### Results for crystals that contain zinc: minimum direct gaps

Using CP2K at the PBE level, we calculated the minimum direct gaps of 12 crystals that contain zinc. The table summarizes the results. All structures had been relaxed with r2SCAN prior to these calculations. The mean atomic mass requires no calculation, as the formula determines it.

\begin{tabular}{lrrr}
\hline
crystal & structure & mean atomic mass (u) & minimum direct gap (eV) \\
\hline
YNbZn2O6 & Cc & 41 & 3.23 \\
Mg2ZnO3 & P-3m1 & 27 & 3.13 \\
Zn2SiSnO6 & R3 & 37 & 2.55 \\
Mg3Zn5S8 & Pm & 41 & 2.53 \\
MgZnO2 & R-3m & 30 & 2.22 \\
MgZnSi2O6 & Cm & 24 & 1.93 \\
Ti2ZnGeO6 & R3 & 33 & 1.87 \\
ZnCd2WN4 & Pc & 66 & 1.62 \\
Ca3Zn2CdSe3S3 & P31m & 58 & 1.55 \\
Mg3Zn2Cd3Se8 & Pm & 73 & 1.20 \\
ZnPbSeS & P6\_3mc & 96 & 1.18 \\
Zn2CdSn3Se3S3 & P31m & 78 & 0.95 \\
\hline
\end{tabular}

- In most cases, the minimum direct gap is smaller where the mean atomic mass is higher.
- YNbZn2O6 departs from this trend: its mean atomic mass of 41 u exceeds the 24 u of MgZnSi2O6, yet its minimum direct gap of 3.23 eV is larger than the 1.93 eV of MgZnSi2O6.
- Another counterexample involves Mg3Zn5S8 and Ti2ZnGeO6. Although Mg3Zn5S8 has the higher mean atomic mass of the two (41 u against 33 u), its minimum direct gap of 2.53 eV is larger than the value of 1.87 eV for Ti2ZnGeO6.
- Among these crystals, the minimum direct gap of YNbZn2O6 is largest, at 3.23 eV. That of Zn2CdSn3Se3S3 is smallest, at 0.95 eV.
- The mean minimum direct gap is 1.22 eV among the 4 crystals that contain selenium and 2.38 eV among the others.